Each row of the table is one of 7 films that contain titanium, and the columns give its minimum direct gap, mean nearest-neighbour distance and electron affinity. The numbers were calculated in VASP 6.6.1 with PBEsol.

```
crystal         crystal structure    film  minimum direct gap (eV)  mean nearest-neighbour distance (Å)  electron affinity (eV)
Sc2TiSiO7(010)                 Cm   8.7 Å                      3.9                               1.7733                   2.535
Ti2N2O(110)                Cmc2_1  20.5 Å                      2.1                               1.8328                   2.593
La2MgTiO6(010)             P2_1/c  11.1 Å                      3.0                               2.0241                   2.865
TiRuTe(110)          half-Heusler   8.6 Å                      0.3                               2.4962                   3.842
TiPdSi2(010)               Pmc2_1   4.8 Å                      0.2                               2.4120                   4.571
TiO2(001)                I4_1/amd  12.0 Å                      1.8                               1.9292                   4.833
TiSnSe4(110)                 Imma   7.8 Å                      0.2                               2.5136                   5.475
```

- The largest electron affinity here is that of TiSnSe4(110), 5.475 eV, and the smallest is that of Sc2TiSiO7(010), 2.535 eV.
- Across the table, a larger minimum direct gap tends to go with a smaller electron affinity.
- Compare La2MgTiO6(010) with Ti2N2O(110). Although La2MgTiO6(010) has the larger minimum direct gap (3.0 eV, against 2.1 eV), its electron affinity of 2.865 eV is larger than the 2.593 eV of Ti2N2O(110).